Mean nearest-neighbour distance, minimum direct gap and surface energy for a set of films that contain gallium

The table below gives the mean nearest-neighbour distance, minimum direct gap and surface energy of 11 films that contain gallium, calculated with PBEsol in Quantum ESPRESSO 7.5.

| crystal | crystal structure | film | mean nearest-neighbour distance (Å) | minimum direct gap (eV) | surface energy (J/m²) |
|---|---|---|---|---|---|
| GaInSb2(11-20) | P3m1 | 8.9 Å | 2.6799 | 1.1 | 0.4 |
| Ga3Sb2As(100) | I-4m2 | 4.2 Å | 2.5132 | 0.7 | 0.5 |
| Ga5As3P2(100) | Imm2 | 3.9 Å | 2.3318 | 1.6 | 0.6 |
| Ga4InP5(11-20) | R3m | 7.8 Å | 2.3513 | 1.6 | 0.8 |
| VGaS4(110) | Cmcm | 5.6 Å | 2.1394 | 0.9 | 0.8 |
| Y2AlGaN4(010) | Cm | 8.7 Å | 1.9608 | 1.5 | 0.8 |
| Sc2AlGaN4(110) | P4/mmm | 10.8 Å | 2.0830 | 0.4 | 1.1 |
| LiGaPb2O6(10-10) | P-31m | 4.7 Å | 1.9750 | 0.4 | 1.4 |
| AlGaIn2N4(11-20) | R3m | 8.3 Å | 1.9570 | 0.6 | 1.5 |
| GaIn2N3(11-20) | P3m1 | 5.1 Å | 1.9803 | 0.6 | 1.5 |
| Li3Al2GaO6(010) | C2/m | 4.3 Å | 1.8621 | 2.4 | 2.2 |

In the table, GaInSb2(11-20) has the largest mean nearest-neighbour distance and Li3Al2GaO6(010) the smallest mean nearest-neighbour distance, with values of 2.6799 Å and 1.8621 Å respectively. There is a general tendency for the mean nearest-neighbour distance to be smaller where the surface energy is higher. This does not hold for Sc2AlGaN4(110) and Y2AlGaN4(010). The surface energy of Sc2AlGaN4(110) is higher, at 1.1 J/m² against 0.8 J/m², but its mean nearest-neighbour distance is larger, at 2.0830 Å against 1.9608 Å.